Results for films with (110) faces: band gap, surface energy relative to the bulk and H2 and ionisation energy

For each of 7 films with (110) faces, the workflow calculated the band gap, surface energy relative to the bulk and H2 and ionisation energy with PBE, using CP2K. The results are collected in the following table.

```
crystal      crystal structure              film  band gap (eV)  surface energy against bulk and H2 (J/m²)  ionisation energy (eV)
SiGe7(110)                C2/m  13.0 Å, H-capped           0.37                                      0.298                    3.97
Ge5Sn(110)                C2/m   7.9 Å, H-capped           1.30                                      0.440                    4.86
SiC(110)           zinc blende   4.6 Å, H-capped           2.94                                     −0.112                    5.25
SiGeSn(110)               C2/m   7.9 Å, H-capped           1.64                                      0.420                    4.98
Sn(110)                diamond   9.4 Å, H-capped           0.35                                      0.499                    4.66
SiGe(110)          zinc blende   6.0 Å, H-capped           1.67                                      0.231                    4.81
Ge(110)                diamond  10.1 Å, H-capped           0.56                                      0.380                    4.43
```

The highest surface energy relative to the bulk and H2 in this set belongs to Sn(110) (0.499 J/m²), and the lowest surface energy relative to the bulk and H2 belongs to SiC(110) (−0.112 J/m²). For most pairs of crystals in the table, the one whose surface energy relative to the bulk and H2 is higher has the smaller band gap. Not every pair fits the tendency. The surface energy relative to the bulk and H2 of Ge5Sn(110) (0.440 J/m²) is higher than that of SiGe7(110) (0.298 J/m²), but the band gap of Ge5Sn(110), 1.30 eV, is larger than the 0.37 eV found for SiGe7(110). The 3 crystals that contain tin have a mean surface energy relative to the bulk and H2 of 0.453 J/m², while the remaining crystals average 0.199 J/m².